Computed values for gold vacancies: defect formation energy and density of states near the Fermi level

The table below lists the defect formation energy and density of states near the Fermi level of 13 gold vacancies, all calculated with PBEsol in GPAW 26.7.0.

| crystal | crystal structure | defect | defect formation energy (eV) | DOS within 0.4 eV of the Fermi level (states/eV per atom) |
|---|---|---|---|---|
| AgAu2 | Immm | Au vacancy, cell of 26 atoms | 0.611 | 0.242 |
| ZnAu | CsCl type | Au vacancy, cell of 31 atoms | 0.671 | 0.244 |
| Cu3Au | Cu3Au type | Au vacancy, cell of 31 atoms | 1.507 | 0.303 |
| Au2PbP2 | Cmcm | Au vacancy (3-fold site), cell of 29 atoms | 0.685 | 0.314 |
| CuAuSn | I4/mmm | Au vacancy, cell of 29 atoms | 0.960 | 0.319 |
| GaAu5 | R32 | Au vacancy (next to 10 Au and 2 Ga), cell of 23 atoms | 0.277 | 0.345 |
| In2Au | antifluorite | Au vacancy, cell of 23 atoms | 0.532 | 0.349 |
| Ga2InAu2 | P6_3/mmc | Au vacancy, cell of 29 atoms | 1.459 | 0.362 |
| AuPd3Sn2 | P-3m1 | Au vacancy, cell of 35 atoms | 0.485 | 0.366 |
| Al4CuAu | Cccm | Au vacancy, cell of 35 atoms | 1.498 | 0.366 |
| TlAuP2 | R3m | Au vacancy, cell of 27 atoms | -0.806 | 0.451 |
| Ni4CuAuSn2 | R-3m | Au vacancy, cell of 31 atoms | 1.018 | 0.557 |
| MnAu | CsCl type | Au vacancy, cell of 31 atoms | 1.558 | 0.612 |

Of all the crystals in the table, the Au vacancy in MnAu has the highest defect formation energy, 1.558 eV, and the Au vacancy in TlAuP2 the lowest, -0.806 eV. The density of states near the Fermi level and the defect formation energy do not appear to be related in any clear way for these crystals. Compare the Au vacancy in Ga2InAu2 and the Au vacancy in AuPd3Sn2, whose density of states near the Fermi level values, 0.362 states/eV per atom and 0.366 states/eV per atom, nearly coincide. The defect formation energy is 1.459 eV for the Au vacancy in Ga2InAu2 and 0.485 eV for the Au vacancy in AuPd3Sn2, a clear difference. Averaged over the 4 crystals that contain copper, the defect formation energy comes to 1.246 eV, compared with 0.608 eV for the rest.

Each defect is taken as neutral, and its energy is given for exchange of atoms with the pure elements.